Below are the maximum shift of a host atom and defect formation energy of 8 point defects in crystals that contain germanium. All values come from calculations with PET-OMat-S in UPET 0.3.1.

| crystal | crystal structure | defect | max. shift of a host atom (Å) | defect formation energy (eV) |
|---|---|---|---|---|
| Si7Ge5 | P3m1 | Ge-on-Si antisite (site 1 of 7), cell of 36 atoms | 0.047 | 0.0 |
| Si3Ge | P3m1 | Si-on-Ge antisite (site 3 of 3), cell of 48 atoms | 0.050 | 0.1 |
| Si6Ge7Sn | R3m | Li interstitial, cell of 43 atoms | 0.112 | -0.1 |
| Si5GeN8 | Pm | Kr interstitial, cell of 29 atoms | 0.202 | 4.3 |
| Si3Ge3N8 | P31c | Ge interstitial, cell of 29 atoms | 0.274 | 4.4 |
| Ge3C | P3m1 | Ge-on-C antisite (site 1 of 2), cell of 32 atoms | 0.464 | 0.9 |
| Si2Ge3C | Cm | Ge vacancy (site 2 of 6), cell of 35 atoms | 0.497 | 1.1 |
| Ti6Ni16Ge7 | Fm-3m | Ni interstitial, cell of 30 atoms | 0.512 | -0.3 |

The maximum shift of a host atom ranges from 0.047 Å for the Ge-on-Si antisite in Si7Ge5 to 0.512 Å for the Ni interstitial in Ti6Ni16Ge7. Across this set, the defect formation energy does not follow the maximum shift of a host atom in any clear way. Here every defect is neutral, and atoms are exchanged with the pure elements when the energies are computed.